**Volume per atom and density of states near the Fermi level of crystals of space group R3m that contain arsenic**

For 10 crystals of space group R3m that contain arsenic, the table gives volume per atom and density of states near the Fermi level. The values come from r2SCAN calculations that I run in the unnamed plane-wave code. Unlike the other columns, the mean atomic mass follows directly from the formula.

```
crystal      mean atomic mass (u)  volume per atom (Å³)  DOS within 0.2 eV of the Fermi level (states/eV per atom)
GaIn2As2P5                     60                23.230                                                       0.10
CuGeAsS                        61                20.050                                                       0.05
CuGeAsSe                       73                21.744                                                       0.13
Al2In2SbAs5                    78                27.274                                                       0.20
Ga2SbAs                        84                25.795                                                       0.01
CuGeAsTe                       85                24.547                                                       0.27
In5As4N                        89                25.760                                                       0.07
Ga5Sb4As                       91                27.626                                                       0.03
GaInSbAs                       95                28.928                                                       0.07
InBiSbAs                      130                27.618                                                       0.57
```

InBiSbAs has the highest density of states near the Fermi level in the table, 0.57 states/eV per atom, and Ga2SbAs the lowest, 0.01 states/eV per atom. I see no clear relation between the density of states near the Fermi level and the mean atomic mass in this table. Take CuGeAsS 0.05 states/eV per atom, CuGeAsSe 0.13 states/eV per atom, CuGeAsTe 0.27 states/eV per atom: one element moves down its group, and each step raises the density of states near the Fermi level.